We ran r2SCAN calculations in the unnamed code for 7 point defects in crystals that contain germanium. The table shows the resulting change in volume per atom and distance to the site's neighbours.

```
crystal	crystal structure	defect	change in volume (%)	mean distance to neighbours (Å)
In2Ge2O7	C2/m	16.7% Si	-1.557	1.6359
Si2Ge3Sn5	R3m	Sb-doped, cell of 30 atoms	0.594	2.8194
Ge11Pb	P3m1	Al-doped, cell of 48 atoms	-1.737	2.4468
ZnGeN2	P3m1	Fe-doped, cell of 36 atoms	-0.335	1.9924
Si7Ge4Sn	Cm	14.3% P	-1.121	2.3719
Si3Ge3Sn2	P3m1	12.5% In	-0.352	2.5544
SiGeO4	P2_1/c	25% Sb	8.501	2.0204
```

The distance to the site's neighbours does not follow the change in volume per atom in any obvious way. The distance to the site's neighbours ranges from 1.6359 Å for In2Ge2O7 with 16.7% Si to 2.8194 Å for Sb-doped Si2Ge3Sn5.